Below are the ionisation energy and band gap of 6 sheets that contain bismuth. All values were calculated with LDA in CP2K 2026.2. Before these calculations, the structures were relaxed with a different method, PBE+D3(BJ).

| crystal | form | ionisation energy (eV) | band gap (eV) |
|---|---|---|---|
| MnBi2Te4 | parallel, Te over Bi | 4.75 | 0.5 |
| Bi2Sb4Te9 | 2 layers | 5.04 | 0.4 |
| BiSbTe3 | 2 layers | 5.08 | 0.4 |
| Bi3SbTe6 | 2 layers | 5.15 | 0.5 |
| BiSbTe2S | single layer | 5.34 | 0.8 |
| Bi2Sb2Te3S3 | single layer | 5.42 | 0.6 |

Crystals with a larger band gap mostly have a higher ionisation energy as well. MnBi2Te4 goes against this tendency: its band gap is larger than that of BiSbTe3 (0.5 eV against 0.4 eV), yet its ionisation energy is lower (4.75 eV against 5.08 eV).